For 10 crystals of four elements the table gives Poisson's ratio, transverse speed of sound and Young's modulus, each value calculated at the MACE-MPA-0 level with MACE 0.3.16.

| crystal | structure | Poisson's ratio | transverse speed of sound (km/s) | Young's modulus (GPa) |
|---|---|---|---|---|
| GaCd2CuSe4 | Cm | 0.34 | 1.7 | 41 |
| GaIn5Sb3As3 | Cm | 0.31 | 1.9 | 51 |
| Ni5Cu4Pd3Sn4 | Pmmm | 0.33 | 2.3 | 138 |
| AlRuBi2O6 | P4/mmm | 0.37 | 2.3 | 137 |
| Al5As2P2N | R3m | 0.39 | 2.7 | 61 |
| TaAlPb2O6 | Fm-3m | 0.29 | 2.9 | 208 |
| ScGaCu2O4 | P-6m2 | 0.34 | 3.0 | 123 |
| HfTaNb2Si8 | Imm2 | 0.28 | 3.6 | 231 |
| LaYGa2O6 | P4/mmm | 0.29 | 3.8 | 241 |
| BaSi3GeO9 | P-6c2 | 0.28 | 4.0 | 162 |

If you run down the column, LaYGa2O6 has the highest Young's modulus at 241 GPa, and GaCd2CuSe4 has the lowest at 41 GPa. There is a tendency here: where the Young's modulus is higher, the transverse speed of sound is usually higher too. The tendency does not hold for every pair. Ni5Cu4Pd3Sn4 has the higher Young's modulus (138 GPa against 123 GPa for ScGaCu2O4), yet its transverse speed of sound of 2.3 km/s is lower than that of ScGaCu2O4, at 3.0 km/s. Comparing HfTaNb2Si8 with BaSi3GeO9 gives another case that breaks the pattern, since HfTaNb2Si8 has the higher Young's modulus, 231 GPa compared with 162 GPa, and yet its transverse speed of sound of 3.6 km/s is lower than the 4.0 km/s of BaSi3GeO9. If you split the table, the 5 crystals that contain oxygen come to a mean Young's modulus of 174 GPa, and the rest to 104 GPa.